# Computed volume per atom, density and formation energy across crystals that contain barium

Calculations with PBEsol in VASP 6.6.1 give the volume per atom, density and formation energy shown here. The set holds 17 crystals that contain barium. The calculations do not give the mean atomic mass. It follows directly from the formula.

```
crystal         structure  volume per atom (Å³)  density (g/cm³)  mean atomic mass (u)  formation energy (eV/atom)
BaSrPt2AsP          P-3m1                  23.5             8.50                 120.2                       −1.01
BaHg2P2            I4/mmm                  24.3             8.19                 120.1                       −0.40
BaLaCd10             Pmmm                  24.9             7.78                 116.7                       −0.19
BaPbPBr              Pmm2                  42.6             4.44                 113.9                       −0.78
BaZrHfPbO6           Pmmm                  14.3             8.26                  71.0                       −3.01
Ba3LaSi8             Cmmm                  23.5             4.56                  64.6                       −0.44
BaSrNiBiO6          F-43m                  13.2             7.42                  58.9                       −1.75
Ba2NbSbO6          P4/mmm                  14.9             6.54                  58.5                       −2.52
Ba2Na3SrP3           Amm2                  26.8             3.61                  58.2                       −0.79
BaMgCd2O4          P4/mmm                  15.2             6.13                  56.3                       −1.46
Ba2Sr2Zr3HfO12       P4mm                  14.3             6.34                  54.7                       −3.41
Ba2VInO6           P4/mmm                  13.4             6.64                  53.6                       −2.44
BaCoCO2            P4/mmm                  12.4             6.46                  48.1                       −0.61
BaH2             P6_3/mmc                  16.4             4.70                  46.4                       −0.52
BaCaY2Mg8            P3m1                  27.4             2.77                  45.8                       −0.06
KBaNa4              P-6m2                  44.9             1.65                  44.7                        0.01
BaCdC2O6             R-3m                  13.5             4.54                  37.0                       −1.85
```

In most cases, the volume per atom is larger when the formation energy is higher. This is a tendency, not a law. Take BaCoCO2 and Ba2NbSbO6. BaCoCO2 has the higher formation energy, −0.61 eV/atom against −2.52 eV/atom. But its volume per atom is smaller, 12.4 Å³ against 14.9 Å³. Look also at BaHg2P2 and BaPbPBr. With −0.40 eV/atom, BaHg2P2 has the higher formation energy of the two, while BaPbPBr has −0.78 eV/atom. In volume per atom, though, BaHg2P2 comes out smaller, with 24.3 Å³ against 42.6 Å³ for BaPbPBr. At the top of the range is KBaNa4, with the highest formation energy: 0.01 eV/atom. At the bottom is Ba2Sr2Zr3HfO12, with −3.41 eV/atom. By formation energy, BaPbPBr and Ba2Na3SrP3 are almost equal (−0.78 eV/atom and −0.79 eV/atom). By volume per atom, they are not: 42.6 Å³ against 26.8 Å³. Group the crystals by whether they contain oxygen. There are 8 that do, with a mean formation energy of −2.13 eV/atom. The others have a mean of −0.46 eV/atom.